The table lists the density, volume per atom and minimum direct gap of 12 crystals of space group C2/m, calculated with LDA in GPAW. Unlike the other columns, the mean atomic mass is determined by the composition alone and does not come from the calculations.

| crystal | mean atomic mass (u) | density (g/cm³) | volume per atom (Å³) | minimum direct gap (eV) |
|---|---|---|---|---|
| SiGe3 | 61 | 4.727 | 21.60 | 0.31 |
| SiSn | 73 | 4.691 | 25.98 | 0.37 |
| SiGe | 50 | 3.995 | 20.93 | 0.77 |
| Si3Ge | 39 | 3.205 | 20.32 | 0.78 |
| InSe | 97 | 6.565 | 24.51 | 0.88 |
| GaSe | 74 | 5.293 | 23.32 | 1.06 |
| Y3ScGa2N6 | 45 | 6.251 | 11.85 | 1.19 |
| Ge3SnO8 | 39 | 6.542 | 9.83 | 1.47 |
| ScGa2In3N6 | 51 | 7.711 | 11.00 | 1.66 |
| ZrHf3O8 | 63 | 8.560 | 12.20 | 3.76 |
| BaCO3 | 39 | 4.432 | 14.79 | 4.21 |
| Lu2Si2O7 | 47 | 6.378 | 12.26 | 4.63 |

The minimum direct gap ranges from 0.31 eV for SiGe3 to 4.63 eV for Lu2Si2O7. A tendency is seen for the minimum direct gap to be smaller where the volume per atom is larger. An exception to this tendency is Lu2Si2O7: its volume per atom is larger than that of Ge3SnO8 (12.26 Å³ against 9.83 Å³), yet its minimum direct gap is larger (4.63 eV against 1.47 eV). Of the crystals listed, 4 contain oxygen. Their mean minimum direct gap is 3.52 eV, against 0.88 eV for the remaining entries.